Calculated maximum zone-centre phonon frequency without LO shift and transverse speed of sound of crystals that contain antimony

The table below lists the maximum zone-centre phonon frequency without LO shift and transverse speed of sound of 9 crystals that contain antimony, all calculated with PET-OMAD-S in UPET.

| crystal | structure | max. phonon at Γ, no LO shift (cm⁻¹) | transverse speed of sound (km/s) |
|---|---|---|---|
| SrAg4SbAs | R3m | 160.2 | 1.3 |
| Al2GaInSb4 | Pm | 315.3 | 2.3 |
| AlIn4Sb5 | I-4m2 | 302.9 | 2.0 |
| Ca2CdSb | Amm2 | 171.1 | 2.2 |
| AlInSbN | P3m1 | 656.0 | 1.7 |
| MgPtSb | half-Heusler | 239.2 | 1.9 |
| CdAgSb | half-Heusler | 128.9 | 0.9 |
| Cs2AgSbI6 | P4/mmm | 118.2 | 1.3 |
| TlSbTe2 | R-3m | 136.0 | 1.5 |

There is a general tendency for the transverse speed of sound to be higher in crystals whose maximum zone-centre phonon frequency without LO shift is higher, even if not every pair follows it. AlInSbN and Ca2CdSb go against this tendency. AlInSbN has the higher maximum zone-centre phonon frequency without LO shift (656.0 cm⁻¹ against 171.1 cm⁻¹), yet its transverse speed of sound is lower: 1.7 km/s against 2.2 km/s. Of all the crystals in the table, Al2GaInSb4 has the highest transverse speed of sound, 2.3 km/s, and CdAgSb the lowest, 0.9 km/s.